# Computed longitudinal speed of sound and volume per atom for elemental crystals

This memo reports the longitudinal speed of sound and volume per atom of 7 elemental crystals. All values were calculated with PW91 using GPAW.

\begin{tabular}{lrrr}
\hline
crystal & structure & longitudinal speed of sound (km/s) & volume per atom (Å³) \\
\hline
Si & diamond & 8.704 & 20.47 \\
Mo & bcc & 6.374 & 15.78 \\
Ti & fcc & 5.807 & 17.26 \\
Ge & diamond & 4.839 & 23.92 \\
Ta & bcc & 4.118 & 18.25 \\
Sn & diamond & 3.446 & 36.41 \\
Te & P3\_221 & 2.651 & 34.66 \\
\hline
\end{tabular}

A tendency is apparent: where the longitudinal speed of sound is higher, the volume per atom is usually smaller. One exception is Si, compared with Ti. Although the longitudinal speed of sound of Si is higher (8.704 km/s against 5.807 km/s), its volume per atom (20.47 Å³) is larger than that of Ti (17.26 Å³).